Density of states near the Fermi level and work function for a set of films with (100) faces

The values in the table below are the density of states near the Fermi level and work function of 11 films with (100) faces, calculated with r2SCAN using VASP 6.6.1. The crystal structures themselves had been relaxed beforehand with LDA.

```
crystal         crystal structure                    film  DOS within 0.2 eV of the Fermi level (states/eV per atom)  work function (eV)
Al2GaAsN2(100)              I-4m2                   6.8 Å                                                      0.089               3.499
VO2(100)                 P4_2/mnm                   9.1 Å                                                      0.646               5.679
Co4Ru3(100)                  C2/m                  12.4 Å                                                      1.546               4.848
Ta5VC6(100)                  C2/m                  19.8 Å                                                      0.293               3.518
Nb2W3Mo2(100)                C2/m                   4.9 Å                                                      1.230               3.924
TiTaAl4(100)                 P2/m                  18.1 Å                                                      0.391               4.160
NaAlSi(100)                P4/nmm                   6.1 Å                                                      0.260               3.838
Ni2SiGe(100)                    –  9 Å, Ge at the surface                                                      0.321               4.706
PtIrSi2(100)                    –  7 Å, Ir at the surface                                                      0.434               4.961
MnP(100)                        –   8 Å, P at the surface                                                      0.921               4.973
Al8Co3(100)                  C2/m                   8.0 Å                                                      0.398               3.949
```

The work function and the density of states near the Fermi level broadly go together here, so that a larger work function usually comes with a higher density of states near the Fermi level. Not every pair fits, though. VO2(100) has a work function of 5.679 eV and Co4Ru3(100) one of 4.848 eV, so VO2(100) is the one with the larger work function, and still its density of states near the Fermi level of 0.646 states/eV per atom is lower than the 1.546 states/eV per atom of Co4Ru3(100). A further case is Ni2SiGe(100) set against Nb2W3Mo2(100). Even though the work function of Ni2SiGe(100) (4.706 eV) is larger than that of Nb2W3Mo2(100) (3.924 eV), its density of states near the Fermi level is lower, at 0.321 states/eV per atom compared with 1.230 states/eV per atom for Nb2W3Mo2(100). Averaged over the 4 crystals that contain aluminium, the work function is 3.861 eV, compared with 4.658 eV for the rest. Although the work function of Nb2W3Mo2(100) (3.924 eV) is close to that of Al8Co3(100) (3.949 eV), the two crystals are quite far apart in density of states near the Fermi level, with 1.230 states/eV per atom against 0.398 states/eV per atom. VO2(100) comes out with the largest work function in the table (5.679 eV), and Al2GaAsN2(100) with the smallest work function (3.499 eV).